**Calculated work function and mean nearest-neighbour distance for sheets that contain tantalum**

Each of the 7 sheets that contain tantalum in the table has its work function and mean nearest-neighbour distance listed, as calculated with PBE+rVV10L in VASP 6.6.1.

| crystal | form | work function (eV) | mean nearest-neighbour distance (Å) |
|---|---|---|---|
| ZrTiTaS6 | single layer | 5.437 | 2.47 |
| TaS2 | 2 layers | 5.971 | 2.48 |
| Ta2SiS2 | single layer | 5.080 | 2.51 |
| Ta2SiSe2 | single layer | 4.774 | 2.57 |
| TaSe2 | single layer | 5.408 | 2.61 |
| TaSbSe4 | single layer | 5.177 | 2.63 |
| Ta2SiTe2 | single layer | 4.481 | 2.65 |

There is a tendency for the work function to be smaller in crystals whose mean nearest-neighbour distance is larger. Compare TaSe2 with Ta2SiS2. With 2.61 Å, TaSe2 has a larger mean nearest-neighbour distance than Ta2SiS2 (2.51 Å), and still its work function of 5.408 eV is larger than that of Ta2SiS2, which is 5.080 eV. The work function ranges from 4.481 eV for Ta2SiTe2 up to 5.971 eV for TaS2. The 3 crystals that contain silicon have a mean work function of 4.778 eV. The others average 5.498 eV.